# Maximum zone-centre phonon frequency without LO shift and Young's modulus of crystals that contain niobium

Here we present maximum zone-centre phonon frequency without LO shift and Young's modulus for 12 crystals that contain niobium, all calculated with SevenNet-0 in SevenNet. Calculations of this kind do not show whether all of these crystals can be made, and some of them exist only on paper.

| crystal | max. phonon at Γ, no LO shift (cm⁻¹) | Young's modulus (GPa) |
|---|---|---|
| TiNb3N4 (P-6m2) | 621.17 | 365.7 |
| Hf5NbN6 (C2/m) | 516.26 | 238.0 |
| ZrTi2NbO8 (P-1) | 639.91 | 204.2 |
| TaNbO4 (P2_1/c) | 602.21 | 181.1 |
| Nb4SiCN2 (C2/m) | 575.54 | 173.3 |
| NbRuO4 (Cmmm) | 617.59 | 163.5 |
| NbMnFe4 (P6_3mc) | 342.57 | 146.2 |
| NbNF (Pmn2_1) | 694.10 | 122.9 |
| NbMo2 (Fmmm) | 197.90 | 89.2 |
| Nb4WMo5 (P4/mmm) | 217.90 | 88.1 |
| NbW3 (Cmmm) | 194.97 | 69.8 |
| Ba2TiNbTe6 (P-3m1) | 129.42 | 10.0 |

In this set, the Young's modulus spans 10.0 GPa (Ba2TiNbTe6) to 365.7 GPa (TiNb3N4). As a general tendency, the Young's modulus is higher in crystals whose maximum zone-centre phonon frequency without LO shift is higher. An exception appears for NbNF and Hf5NbN6, where NbNF has the higher maximum zone-centre phonon frequency without LO shift (694.10 cm⁻¹ against 516.26 cm⁻¹) but a lower Young's modulus (122.9 GPa against 238.0 GPa). With almost equal maximum zone-centre phonon frequencies without LO shift of 621.17 cm⁻¹ and 617.59 cm⁻¹, TiNb3N4 and NbRuO4 still differ clearly in Young's modulus: 365.7 GPa against 163.5 GPa.